The table lists the mean nearest-neighbour distance and minimum direct gap of 9 crystals of space group Pnma, calculated with PBE in VASP.

| crystal | mean nearest-neighbour distance (Å) | minimum direct gap (eV) |
|---|---|---|
| Sc2PbTe4 | 2.96 | 0.734 |
| Sc2PbSe4 | 2.76 | 1.334 |
| Sc2PbS4 | 2.64 | 1.758 |
| SrHfO3 | 2.18 | 4.223 |
| LuInO3 | 2.15 | 2.473 |
| Sc2O3 | 2.13 | 1.981 |
| YScO3 | 2.13 | 4.464 |
| LuScO3 | 2.12 | 4.581 |
| MgTiO3 | 1.99 | 2.406 |

- The minimum direct gap and the mean nearest-neighbour distance mostly move in opposite directions: crystals with a larger minimum direct gap usually show a smaller mean nearest-neighbour distance.
- SrHfO3 and Sc2O3 depart from this pattern. The minimum direct gap is larger for SrHfO3 (4.223 eV) than for Sc2O3 (1.981 eV), yet the mean nearest-neighbour distance of SrHfO3, at 2.18 Å, is larger than the 2.13 Å found for Sc2O3.
- The tendency also fails for YScO3 and MgTiO3. Of the two, YScO3 has the larger minimum direct gap, at 4.464 eV against 2.406 eV, while its mean nearest-neighbour distance (2.13 Å) is larger than that of MgTiO3 (1.99 Å).
- The 3 crystals that contain lead have a mean minimum direct gap of 1.275 eV, the others one of 3.355 eV.